### Surface energy and mean nearest-neighbour distance for a set of films that contain carbon

The surface energy and mean nearest-neighbour distance of 16 films that contain carbon are listed below. They were computed with the unnamed code, using r2SCAN.

| crystal | crystal structure | film | surface energy (J/m²) | mean nearest-neighbour distance (Å) |
|---|---|---|---|---|
| MgCN2(11-20) | P6_3/mmc | 4.9 Å | 0.90 | 1.431 |
| Ag2CO3(001) | P2_1/m | 9.8 Å | 0.46 | 1.572 |
| SiC(100) | C2/m | 5.0 Å | 1.91 | 1.687 |
| Hf2CN4(10-11) | P-3m1 | 5.7 Å | 0.96 | 1.705 |
| Ga2CO(11-20) | R3m | 4.9 Å | 1.41 | 1.895 |
| Al2CS(11-20) | R3m | 3.5 Å | 0.76 | 1.996 |
| Si2Ge3C(100) | Imm2 | 9.1 Å | 1.21 | 2.052 |
| Si3Ge2SnC2(11-20) | P3m1 | 5.4 Å | 0.88 | 2.056 |
| Nb4CN(010) | P2_1/m | 6.2 Å | 3.01 | 2.087 |
| Nb2CN(11-20) | R-3m | 4.7 Å | 2.97 | 2.141 |
| Ta2C(10-10) | CdI2 type | 16.1 Å | 3.92 | 2.163 |
| YTaC2(11-20) | R-3m | 4.9 Å | 2.87 | 2.210 |
| TiNbAlC(11-20) | P-6m2 | 4.6 Å | 2.64 | 2.225 |
| Ti2GaC(10-10) | P6_3/mmc | 13.2 Å | 2.75 | 2.249 |
| ZrC(110) | rock salt | 11.6 Å | 3.46 | 2.280 |
| Nb2AlC(10-10) | P6_3/mmc | 8.0 Å | 2.93 | 2.289 |

The surface energy and the mean nearest-neighbour distance tend to rise together. Where the surface energy is higher, the mean nearest-neighbour distance is mostly larger too. SiC(100) does not fit the pattern when set beside Si3Ge2SnC2(11-20). Its surface energy is higher (1.91 J/m² against 0.88 J/m²). Its mean nearest-neighbour distance is smaller (1.687 Å against 2.056 Å).